For 10 point defects in crystals that contain sulfur, maximum atomic spin moment, distance to the site's neighbours and change in volume per atom were calculated with r2SCAN+rVV10 using the unnamed plane-wave code. The results are listed below.

| crystal | crystal structure | defect | max. spin moment of an atom (μB) | mean distance to neighbours (Å) | change in volume (%) |
|---|---|---|---|---|---|
| Cu2SiS3 | Cmc2_1 | Cl-doped, cell of 36 atoms | 0.204 | 2.5511 | 1.49 |
| FePS | P2_1/c | 12.5% Si | 1.071 | 2.2990 | 0.86 |
| CuInS2 | I-42d | Ru-doped, cell of 40 atoms | 1.872 | 2.3779 | 0.76 |
| MoS2 | P6_3/mmc | Co-doped, cell of 24 atoms | 1.826 | 2.3527 | -0.07 |
| ZnS | zinc blende | 6.25% Co | 2.403 | 2.2876 | -0.36 |
| Sb2S3 | Pnma | Pd-doped, cell of 40 atoms | 0.341 | 2.4249 | -0.71 |
| ZnAg2SnS4 | I-42m | V-doped, cell of 32 atoms | 1.072 | 2.2337 | -2.01 |
| SnS2 | CdI2 type | Ru-doped, cell of 27 atoms | 1.201 | 2.4001 | -2.15 |
| HfS2 | CdI2 type | Ru-doped, cell of 27 atoms | 1.306 | 2.4384 | -2.30 |
| ZrS2 | CdI2 type | W-doped, cell of 27 atoms | 1.105 | 2.4634 | -2.34 |

No clear link between change in volume per atom and maximum atomic spin moment appears in these data.